Calculations with PBE+D3(BJ), performed in GPAW 26.7.0, provide the energy above the bulk and minimum direct gap of the 8 single layers gathered in the following table.

| crystal | energy above the bulk (J/m²) | minimum direct gap (eV) |
|---|---|---|
| CdPbTe2 | 0.34 | 1.0 |
| Ga2BiSbTe6 | 0.35 | 0.5 |
| PtPBr | 0.39 | 2.1 |
| InBi2SbTe4S2 | 0.42 | 0.9 |
| InSb2Se4Br | 0.47 | 1.4 |
| WMoSe3S | 0.56 | 1.5 |
| CdSn3O4 | 0.58 | 1.5 |
| ScAlO3 | 0.96 | 2.3 |

The largest minimum direct gap in the table belongs to ScAlO3 (2.3 eV), and the smallest to Ga2BiSbTe6 (0.5 eV). A higher energy above the bulk generally goes along with a larger minimum direct gap in this set. An example of an exception is provided by InSb2Se4Br and PtPBr. The energy above the bulk is higher for InSb2Se4Br (0.47 J/m²) than for PtPBr (0.39 J/m²), but the minimum direct gap is smaller for InSb2Se4Br, at 1.4 eV against 2.1 eV.